# Crystals that contain cobalt: density, transverse speed of sound and volume per atom

Below are density, transverse speed of sound and volume per atom for 11 crystals that contain cobalt. All values come from EAM calculations run in LAMMPS 22 Jul 2025.

```
crystal    structure  density (g/cm³)  transverse speed of sound (km/s)  volume per atom (Å³)
Fe2Co2Ni        Imm2             8.49                              2.34                 11.28
CoNiCu2         Pmm2             8.89                              2.68                 11.42
Co4Ni3Cu5       Pmm2             8.83                              2.68                 11.43
Fe5Co4Pd        P4/m             8.83                              2.75                 11.68
Al2CoNi         P2_1             6.08                              3.51                 11.71
Fe2CoPd         Cmmm             9.18                              2.34                 12.52
CoCu3Pt3        Imm2            15.31                              1.74                 12.94
CoNiPd2         P2/m            10.39                              2.33                 13.20
Co2NiPt5      I4/mmm            17.87                              2.01                 13.38
CoNiPt4       P4/mmm            18.38                              1.93                 13.52
Co3Ag2          R-3m             9.52                              2.27                 13.69
```

Most crystals with a higher transverse speed of sound have a lower density, with some exceptions. CoNiCu2 and Fe2Co2Ni go against this. CoNiCu2 has the higher transverse speed of sound (2.68 km/s against 2.34 km/s), yet its density, 8.89 g/cm³, is higher than that of Fe2Co2Ni, 8.49 g/cm³. Al2CoNi has the highest transverse speed of sound in the table (3.51 km/s), and CoCu3Pt3 has the lowest transverse speed of sound (1.74 km/s).